### Computed substitution energy, change in volume per atom, distance to the site's neighbours and density of states near the Fermi level of selected point defects in crystals that contain carbon

This table gives calculated values of the substitution energy, change in volume per atom, distance to the site's neighbours and density of states near the Fermi level for 12 point defects in crystals that contain carbon. All calculations were carried out with PBEsol in the unnamed code.

| crystal | crystal structure | defect | substitution energy (eV) | change in volume (%) | mean distance to neighbours (Å) | DOS within 0.4 eV of the Fermi level (states/eV per atom) |
|---|---|---|---|---|---|---|
| Mo6C5 | C2/m | B-doped, cell of 33 atoms | -0.6 | 0.661 | 2.19 | 0.56 |
| W2C | P-31m | Ti-doped, cell of 27 atoms | -1.8 | -0.132 | 2.10 | 0.52 |
| TiAl2W3C2 | P3m1 | Ta-doped, cell of 32 atoms | -1.1 | 0.439 | 2.14 | 0.44 |
| Ti3VAl2C2 | P3m1 | Ta-doped, cell of 32 atoms | 0.3 | 0.301 | 2.12 | 0.44 |
| Ti6CN5 | C2/m | P-doped, cell of 24 atoms | 4.0 | 4.872 | 2.29 | 0.40 |
| Ta4NbC4 | I4/m | N-doped, cell of 36 atoms | -1.0 | -0.329 | 2.21 | 0.35 |
| Ti3Ta3Al2C4 | P3m1 | Hf-doped, cell of 48 atoms | 0.2 | 0.793 | 2.18 | 0.33 |
| Hf2Ta3NbC6 | Pm | F-doped, cell of 24 atoms | -1.6 | 1.361 | 2.42 | 0.29 |
| TiTaC2 | R-3m | Zr-doped, cell of 32 atoms | -0.4 | 0.917 | 2.25 | 0.27 |
| MoSi5C6 | Cm | B-doped, cell of 36 atoms | 0.3 | 0.659 | 2.05 | 0.22 |
| ZrHfC2 | R-3m | B-doped, cell of 28 atoms | 1.1 | 0.712 | 2.37 | 0.18 |
| Si5Ge5SnC | Pm | In-doped, cell of 24 atoms | -0.7 | 2.424 | 2.52 | 0.12 |

If the crystals are compared in pairs, the one with the larger change in volume per atom usually also has the larger distance to the site's neighbours. The trend does not hold everywhere. Compare B-doped MoSi5C6 and N-doped Ta4NbC4, with a change in volume per atom of 0.659 % and -0.329 % respectively. Although B-doped MoSi5C6 has the larger change in volume per atom, its distance to the site's neighbours of 2.05 Å is smaller than the 2.21 Å found for N-doped Ta4NbC4. The distance to the site's neighbours ranges from 2.05 Å for B-doped MoSi5C6 to 2.52 Å for In-doped Si5Ge5SnC.

The defect energies are for neutral defects, with atoms exchanged with the pure elements.